**Lattice parameter a, bulk modulus and Poisson's ratio of crystals of space group Fm-3m that contain platinum**

Below you'll find 8 crystals of space group Fm-3m that contain platinum with their lattice parameter a, bulk modulus and Poisson's ratio. These are calculated values. The method was PET-MAD-S 1.6, run in UPET.

| crystal | a (Å) | bulk modulus (GPa) | Poisson's ratio |
|---|---|---|---|
| Cs2PtI6 | 11.51 | 9 | 0.23 |
| Rb2PtI6 | 11.34 | 11 | 0.26 |
| Cs2PtCl6 | 10.34 | 11 | 0.25 |
| Rb2PtCl6 | 10.00 | 13 | 0.26 |
| K2PtCl6 | 9.81 | 16 | 0.27 |
| InPt7 | 7.95 | 206 | 0.39 |
| AlPt7 | 7.84 | 225 | 0.37 |
| Pt7Sn | 7.97 | 233 | 0.40 |

Crystals with a higher bulk modulus mostly have a higher Poisson's ratio as well. It is a tendency, not a strict rule. Against this, AlPt7 has a higher bulk modulus than InPt7 (225 GPa against 206 GPa). Its Poisson's ratio, 0.37, is lower than that of InPt7, 0.39.